We calculated the longitudinal speeds of sound of 9 crystals of four elements with PET-OMat-S, using UPET 0.3.1, and collected the results in the table below. The mean atomic mass comes straight from the formula, not from the calculations.

| crystal | structure | longitudinal speed of sound (km/s) | mean atomic mass (u) |
|---|---|---|---|
| Ti3Al2Mo3C4 | P3m1 | 7.51 | 44 |
| Zr2Hf2VN5 | R-3m | 6.59 | 66 |
| ZrHfNbN3 | Imm2 | 6.59 | 67 |
| CoNi2RuSi8 | P4mm | 6.44 | 42 |
| Y3AlIn2N6 | P31m | 5.85 | 51 |
| TiTaRhRu | P4mm | 5.15 | 108 |
| CoNiCuPt | Pmmm | 4.63 | 94 |
| Mg3Be2CdTe6 | Cm | 3.72 | 81 |
| Cd3SnTe2S2 | P4/mmm | 3.59 | 97 |

- Ti3Al2Mo3C4 has the highest longitudinal speed of sound in the table, at 7.51 km/s. Cd3SnTe2S2 has the lowest longitudinal speed of sound, at 3.59 km/s.
- As a rule, a higher mean atomic mass comes with a lower longitudinal speed of sound here, with some exceptions.
- ZrHfNbN3 and Y3AlIn2N6 are an exception. ZrHfNbN3 has a higher mean atomic mass than Y3AlIn2N6 (67 u and 51 u), but a higher longitudinal speed of sound (6.59 km/s and 5.85 km/s).
- Here is a further case. Mg3Be2CdTe6 has a mean atomic mass of 81 u and a longitudinal speed of sound of 3.72 km/s. TiTaRhRu has a higher mean atomic mass of 108 u, yet its longitudinal speed of sound is higher, at 5.15 km/s.
- Crystals that contain nitrogen (3 of them) average 6.34 km/s in longitudinal speed of sound, against 5.17 km/s for the remainder.